For 6 aluminium vacancies, the gap between filled and empty levels and maximum atomic spin moment were calculated with PBE+D3(BJ), using CP2K. The table collects the results. All calculations start from structures that had been relaxed with PBEsol.

| crystal | crystal structure | defect | gap between filled and empty levels (eV) | max. spin moment of an atom (μB) |
|---|---|---|---|---|
| AlGa3O6 | R3 | Al vacancy, cell of 39 atoms | 0.000 | 0.42 |
| Al3GaO6 | Cm | Al vacancy (site 3 of 3), cell of 29 atoms | 0.030 | 0.66 |
| AlGaO3 | R32 | Al vacancy, cell of 39 atoms | 0.000 | 0.44 |
| LiAlS2 | R3m | Al vacancy, cell of 27 atoms | 0.572 | 0.45 |
| LiAlO2 | P4_12_12 | Al vacancy, cell of 31 atoms | 0.458 | 0.70 |
| GaAlP2 | P3m1 | Al vacancy, cell of 35 atoms | 0.000 | 0.44 |

In general, the gap between filled and empty levels is larger where the maximum atomic spin moment is larger, though not in every case. The Al vacancy in Al3GaO6 and the Al vacancy in LiAlS2 go against the tendency. With 0.66 μB against 0.45 μB, the maximum atomic spin moment of the Al vacancy in Al3GaO6 is larger, while its gap between filled and empty levels, 0.030 eV, is smaller than that of the Al vacancy in LiAlS2, 0.572 eV. The largest maximum atomic spin moment belongs to the Al vacancy in LiAlO2 (0.70 μB), the smallest maximum atomic spin moment to the Al vacancy in AlGa3O6 (0.42 μB).